## Calculated mean nearest-neighbour distance, density of states near the Fermi level and formation energy for crystals that contain aluminium

This table lists the mean nearest-neighbour distance, density of states near the Fermi level and formation energy of 8 crystals that contain aluminium, calculated with r2SCAN in VASP.

| crystal | structure | mean nearest-neighbour distance (Å) | DOS within 0.2 eV of the Fermi level (states/eV per atom) | formation energy (eV/atom) |
|---|---|---|---|---|
| Nb3Al | Pm-3n | 2.6664 | 1.5 | -0.2277 |
| TiAl | P3m1 | 2.7977 | 0.8 | -0.1087 |
| Al2In | Cmcm | 2.8458 | 0.4 | 0.1762 |
| Al3Cu2Ir | Fmm2 | 2.4160 | 0.3 | -0.3005 |
| Al4Co2RhRu | I4/mmm | 2.5030 | 0.2 | -0.7725 |
| Al2TeS | Fmmm | 2.5663 | 0.1 | -0.3806 |
| Al2Ga2AsN3 | Cm | 1.9935 | 0.1 | -0.6799 |
| Al2B3Sb5 | R3m | 2.3770 | 0.0 | 0.2709 |

Of the crystals listed, Al2In has the largest mean nearest-neighbour distance (2.8458 Å) and Al2Ga2AsN3 the smallest (1.9935 Å). Across the table, the mean nearest-neighbour distance mostly rises with the density of states near the Fermi level, though not in every case. The tendency does not hold for Nb3Al and Al2In. Although the density of states near the Fermi level of Nb3Al is higher (1.5 states/eV per atom compared with 0.4 states/eV per atom), its mean nearest-neighbour distance, 2.6664 Å, is smaller than that of Al2In, 2.8458 Å.